# Calculated elastic constant C13 and Young's modulus for crystals that contain oxygen

For 16 crystals that contain oxygen, the elastic constant C13 and Young's modulus were calculated with r2SCAN using the unnamed code, and the results are given below.

\begin{tabular}{lrrr}
\hline
crystal & structure & C13 (GPa) & Young's modulus (GPa) \\
\hline
K4TaSbO6 & P3 & 3 & 38 \\
K3NaTe2O8 & P-3m1 & 12 & 40 \\
SiO2 & P3\_121 & 12 & 94 \\
SiO2 & I-42d & 16 & 67 \\
Rb2KNb3O9 & P3m1 & 42 & 86 \\
Ba3Zr2O7 & I4/mmm & 74 & 179 \\
NaBiO3 & R3c & 74 & 159 \\
KLaHfO4 & P4/nmm & 77 & 116 \\
Mg2SiSnO6 & R3 & 77 & 259 \\
Ga2InCuO4 & P-6m2 & 78 & 192 \\
GaIn3O6 & R-3 & 79 & 182 \\
Ba3Hf2PbO9 & P4/mmm & 82 & 237 \\
MgSnO3 & R-3 & 85 & 216 \\
MgO & P4\_2/mnm & 99 & 109 \\
MgSiO3 & R3c & 118 & 385 \\
WO2 & rutile & 168 & 419 \\
\hline
\end{tabular}

- Crystals with a higher elastic constant C13 mostly had a higher Young's modulus as well.
- One exception was MgO: its elastic constant C13 was higher than that of Mg2SiSnO6 (99 GPa against 77 GPa), yet its Young's modulus was lower (109 GPa against 259 GPa).
- Of all entries, the elastic constant C13 of WO2 was highest (168 GPa), and that of K4TaSbO6 was lowest (3 GPa).